The table gives the lattice parameter a and density calculated for 9 crystals of space group P3m1 that contain arsenic. The calculations were performed with SevenNet 0.13.0 at the SevenNet-0 level. Unlike the other columns, the mean atomic mass is determined by the composition alone and was not calculated.

| crystal | mean atomic mass (u) | a (Å) | density (g/cm³) |
|---|---|---|---|
| B2SbAs | 54.58 | 3.546 | 5.60 |
| In3As2P | 87.55 | 4.311 | 5.12 |
| Ga3SbAsP | 72.80 | 4.085 | 4.94 |
| Ga4As3P | 66.83 | 4.009 | 4.82 |
| Ga3As2P | 65.00 | 4.002 | 4.75 |
| AlGa3As3N | 59.37 | 3.902 | 4.73 |
| GaAlAs2 | 61.64 | 4.050 | 4.32 |
| AlSbAsP | 63.66 | 3.962 | 3.92 |
| Al3As2P | 43.63 | 3.995 | 3.21 |

A tendency for the lattice parameter a to be larger in crystals whose mean atomic mass is higher can be seen in the table. A deviation is observed for Ga3As2P compared with GaAlAs2. Its mean atomic mass is higher (65.00 u against 61.64 u), but its lattice parameter a (4.002 Å) is smaller than that of GaAlAs2 (4.050 Å). When the crystals are grouped, the 6 that contain phosphorus show a mean lattice parameter a of 4.061 Å, while the remainder show 3.833 Å. For Al3As2P 3.995 Å, Ga3As2P 4.002 Å, In3As2P 4.311 Å, where one element is replaced by the next heavier member of its group, the lattice parameter a becomes larger at each step.